**Crystals of space group I4mm, calculated volume per atom and density**

The following table gives volume per atom and density for 19 crystals of space group I4mm. These are calculated values, obtained with UPET 0.3.1 at the PET-OMAD-S level. Mean atomic masses are taken from the formulae rather than from the calculations.

| crystal | volume per atom (Å³) | density (g/cm³) | mean atomic mass (u) |
|---|---|---|---|
| Pt6GeSb | 15.805 | 17.925 | 170.6 |
| InCu2Au2Sn | 17.500 | 11.933 | 125.8 |
| Pd2Pt2SiGe3 | 15.278 | 11.534 | 106.1 |
| WSnSe5 | 45.071 | 3.671 | 99.6 |
| LaRhGe3 | 19.283 | 7.917 | 91.9 |
| NbW2Si3Ge3 | 14.458 | 9.733 | 84.7 |
| Pd4SiGe3 | 15.026 | 9.278 | 84.0 |
| HfTaNbC3 | 11.347 | 11.911 | 81.4 |
| Ca3NiReSe7 | 22.605 | 5.619 | 76.5 |
| NbW3Si7Ge | 13.805 | 9.158 | 76.1 |
| HfWS5 | 33.876 | 3.660 | 74.7 |
| Ta2Nb5WC2N6 | 10.552 | 11.000 | 69.9 |
| Zr2Hf2Si4SeS3 | 16.739 | 6.836 | 68.9 |
| KNa3Mg4Sb4 | 28.086 | 3.411 | 57.7 |
| Cu8Si3Ge | 12.736 | 7.228 | 55.4 |
| Sr4H4Br3Cl | 20.346 | 4.282 | 52.5 |
| Sr3HfTiO7 | 13.632 | 6.103 | 50.1 |
| ReMo2TeO12 | 14.538 | 4.981 | 43.6 |
| K4Li4Se3S | 23.090 | 2.716 | 37.8 |

Crystals whose density is higher mostly show a higher mean atomic mass as well. Compare Ta2Nb5WC2N6 with WSnSe5: density 11.000 g/cm³ against 3.671 g/cm³, mean atomic mass 69.9 u against 99.6 u. Here the higher density comes with a lower mean atomic mass, contrary to the tendency. WSnSe5 has heavier atoms than Ta2Nb5WC2N6 yet the lower density. This is due to its larger volume per atom, 45.071 Å³ as opposed to 10.552 Å³. Sr3HfTiO7 and HfWS5 should be flagged as well. In spite of the higher density of Sr3HfTiO7 (6.103 g/cm³, compared with 3.660 g/cm³ for HfWS5), the mean atomic mass of Sr3HfTiO7 is lower, at 50.1 u against 74.7 u. For HfWS5, the volume per atom is 33.876 Å³, against 13.632 Å³ for Sr3HfTiO7. That is why HfWS5 is the less dense crystal, even though its atoms are heavier. The highest density belongs to Pt6GeSb (17.925 g/cm³) and the lowest to K4Li4Se3S (2.716 g/cm³). Averaged over the 3 crystals that contain sulfur, the density is 4.404 g/cm³. For the others the mean is 8.480 g/cm³.